Formation energy and volume per atom of crystals that contain gallium

I ran PET-MAD-S 1.6 calculations in UPET 0.3.1 for 14 crystals that contain gallium. The table gives the resulting formation energy and volume per atom for each of them.

\begin{tabular}{lrr}
\hline
crystal & formation energy (eV/atom) & volume per atom (Å³) \\
\hline
Al4GaN5 (R3m) & -1.4420 & 10.63 \\
Ga3AlN4 (P3m1) & -0.9165 & 11.14 \\
Ga5AsN4 (Cm) & -0.4413 & 13.10 \\
Al3Ga3As2N4 (P3m1) & -0.6249 & 14.12 \\
Al3Ga2InP5N (Cm) & -0.5492 & 19.32 \\
LaGaPt2Ge (Pmm2) & -1.0596 & 19.46 \\
Ga3InP4 (P-4m2) & -0.4667 & 21.52 \\
AlGa2InAs4 (P3m1) & -0.4401 & 24.23 \\
Al2GaIn3As4P2 (Pm) & -0.4568 & 24.69 \\
Ga3SbAs2 (I-4m2) & -0.3537 & 24.77 \\
GaInAs2 (Pmc2\_1) & -0.3894 & 25.57 \\
GaIn3As3P (Amm2) & -0.3855 & 26.33 \\
Al2Ga2Sb3As (Fmm2) & -0.3012 & 27.51 \\
AlGa2Au3Te6 (Cm) & -0.2348 & 30.75 \\
\hline
\end{tabular}

The highest formation energy in the table belongs to AlGa2Au3Te6 (-0.2348 eV/atom), the lowest to Al4GaN5 (-1.4420 eV/atom). Crystals with a larger volume per atom mostly have a higher formation energy as well. Among the exceptions I count LaGaPt2Ge and Ga5AsN4. Here the crystal with the larger volume per atom, LaGaPt2Ge (19.46 Å³ against 13.10 Å³), has the lower formation energy (-1.0596 eV/atom against -0.4413 eV/atom).